# Exercise: Young's modulus and bulk modulus across crystals that contain phosphorus

The table below lists the calculated Young's modulus and bulk modulus of 9 crystals that contain phosphorus, obtained with MACE-MPA-0 in MACE.

```
crystal     structure  Young's modulus (GPa)  bulk modulus (GPa)
GaIn5As5P          Cm                  63.38               55.28
VCrP2            Imm2                 256.10              163.64
ZnP2           Pna2_1                  84.81               74.56
Ga2In3AsP4        R3m                  78.78               66.17
Pt4SbP7            R3                 232.17              171.96
TaNb7P8          P2/m                 152.08              116.54
Al2Ga3InP6         C2                 106.39               83.46
Ga3InSbP3         R3m                  85.50               66.23
AlIn3P3N         P3m1                  89.78               78.44
```

Bulk modulus and Young's modulus tend to move together here, a higher bulk modulus mostly coming with a higher Young's modulus. Against the tendency, ZnP2 combines a higher bulk modulus than Ga3InSbP3 (74.56 GPa against 66.23 GPa) with a Young's modulus that is lower (84.81 GPa against 85.50 GPa). Of all entries, VCrP2 shows the highest Young's modulus (256.10 GPa), while GaIn5As5P shows the lowest (63.38 GPa). Among the crystals, 5 contain indium. Their mean Young's modulus is 84.77 GPa, while that of the others is 181.29 GPa.